This table holds calculated minimum direct gap and ionisation energy for 6 sheets that contain tungsten. The method was r2SCAN+rVV10, and the program was VASP 6.6.1. All calculations use structures relaxed with rev-vdW-DF2.

| crystal | form | minimum direct gap (eV) | ionisation energy (eV) |
|---|---|---|---|
| WS2 | 3 layers | 2.0 | 5.436 |
| WSe2 | parallel, Se over Se | 1.7 | 5.293 |
| WMoSe4 | single layer | 1.6 | 5.433 |
| WTeSe | single layer | 1.3 | 4.997 |
| WMoTe4 | single layer | 1.2 | 4.939 |
| WTe2 | 2 layers | 1.2 | 4.802 |

A higher ionisation energy tends to go with a larger minimum direct gap, though not without exceptions. WMoSe4 and WSe2 go against this tendency. The ionisation energy of WMoSe4 is 5.433 eV and that of WSe2 is 5.293 eV, but the minimum direct gap of WMoSe4, 1.6 eV, is smaller than that of WSe2, 1.7 eV. Mean minimum direct gap: 1.2 eV for the 3 crystals that contain tellurium, 1.8 eV for the others.